# Crystals with the fluorite structure: calculated formation energy and volume per atom

For 11 crystals with the fluorite structure, the formation energy and volume per atom were calculated with WC using Quantum ESPRESSO 7.5, and the results are collected in the table below. The calculations do not produce the mean atomic mass, which is determined by the formula of each crystal.

```
crystal,formation energy (eV/atom),mean atomic mass (u),volume per atom (Å³)
SiO2,-1.701,20.0,7.870
CoSi2,-0.541,38.4,12.560
NiSi2,-0.417,38.3,13.144
RuSi2,-0.285,52.4,14.971
CoMo2,0.655,83.6,15.253
SrH2,-0.554,29.9,15.997
WSi2,0.483,80.0,16.706
AlMo2,0.897,73.0,17.209
ZnGa2,0.023,68.3,17.777
ZnIn2,0.037,98.3,22.990
GaIn2,0.048,99.8,25.153
```

On the whole, the mean atomic mass tends to rise with the volume per atom. Compare ZnGa2 with CoMo2: the former has the larger volume per atom, at 17.777 Å³ against 15.253 Å³, but its mean atomic mass of 68.3 u is lower than the 83.6 u of CoMo2. The largest volume per atom in the table belongs to GaIn2, at 25.153 Å³, and the smallest to SiO2, at 7.870 Å³. The 5 crystals that contain silicon have a mean volume per atom of 13.050 Å³, compared with 19.063 Å³ for the rest.